## Computed density of states near the Fermi level, outward shift of the neighbours and maximum shift of a host atom for point defects in crystals that contain sulfur

The table holds 13 point defects in crystals that contain sulfur. It lists their density of states near the Fermi level, outward shift of the neighbours and maximum shift of a host atom. VASP 6.6.1 was used to compute these with PBE+D3(BJ).

```
crystal    crystal structure                                                                         defect  DOS within 0.4 eV of the Fermi level (states/eV per atom)  mean outward shift of neighbours (Å)  max. shift of a host atom (Å)
TaMoSe2S2               P3m1  Mo-on-Ta antisite, −1.5% biaxial strain in the (0001) plane, cell of 24 atoms                                                       0.31                                   0.0                          0.031
NbMoS4                   R3m                                      S vacancy (site 3 of 4), cell of 23 atoms                                                       0.47                                   0.0                          0.054
VWS4                   P-6m2                                                    W vacancy, cell of 23 atoms                                                       0.59                                   0.0                          0.066
ZrWMo2S8                Pmm2                               S-on-Mo antisite (site 2 of 2), cell of 24 atoms                                                       0.42                                   0.1                          0.085
TaWSeS3                 P3m1                                                    W vacancy, cell of 23 atoms                                                       0.61                                   0.0                          0.130
TaNbSe3S                P3m1                              S-on-Ta antisite (next to 6 Se), cell of 36 atoms                                                       0.61                                   0.1                          0.207
Ta2PdS6                 C2/m                                      S vacancy (site 1 of 3), cell of 26 atoms                                                       0.25                                   0.1                          0.264
Pt3Se4S2                C2/m                            Pt vacancy (next to 4 S and 2 Se), cell of 26 atoms                                                       0.36                                   0.1                          0.273
TiWTe2S2               P-6m2                                              S-on-W antisite, cell of 24 atoms                                                       0.54                                   0.2                          0.287
TiMoSe2S2               P3m1                                                   Mo vacancy, cell of 23 atoms                                                       0.48                                   0.0                          0.437
TaSbSe2S2              P-6m2                                            Sb-on-Se antisite, cell of 24 atoms                                                       0.32                                   0.2                          0.462
VS2                 P6_3/mmc                                                    S vacancy, cell of 23 atoms                                                       0.48                                   0.2                          0.510
PtSnSe3S                P3m1                                                    S vacancy, cell of 23 atoms                                                       0.20                                   0.0                          0.715
```

The mean density of states near the Fermi level is 0.54 states/eV per atom for the 4 crystals that contain tungsten. It is 0.39 states/eV per atom for the others. Knowing the density of states near the Fermi level does not help to predict the maximum shift of a host atom for these crystals.